The density of states near the Fermi level and maximum atomic spin moment shown here were calculated for 10 films that contain cobalt with SIESTA at the revPBE level. Structure relaxation had been done beforehand with PBE.

| crystal | crystal structure | film | DOS within 0.2 eV of the Fermi level (states/eV per atom) | max. spin moment of an atom (μB) |
|---|---|---|---|---|
| CoRh(11-20) | WC type | 6.6 Å | 1.267 | 2.10 |
| CoAg(11-20) | R-3m | 8.1 Å | 1.111 | 1.92 |
| Co3W(111) | Cu3Au type | 8.3 Å | 1.032 | 0.67 |
| ZnCo(10-10) | P6/mmm | 7.1 Å | 0.917 | 1.49 |
| Fe7Co2C3(100) | – | 8 Å, Co at the surface | 0.866 | 2.92 |
| Fe2CoNi(110) | P4/mmm | 6.2 Å | 0.824 | 3.07 |
| HfGa2Co3(110) | – | 12 Å, Hf at the surface | 0.641 | 0.15 |
| FeCo(110) | CsCl type | 10.0 Å | 0.615 | 2.91 |
| Mn3CoB4(001) | – | 8 Å, Co at the surface | 0.608 | 2.05 |
| CaCo2P2(100) | I4/mmm | 5.8 Å | 0.519 | 0.00 |

No crystal in the table exceeds the density of states near the Fermi level of CoRh(11-20), 1.267 states/eV per atom, and none falls below that of CaCo2P2(100), 0.519 states/eV per atom. Density of states near the Fermi level and maximum atomic spin moment do not appear to be linked in any clear way here.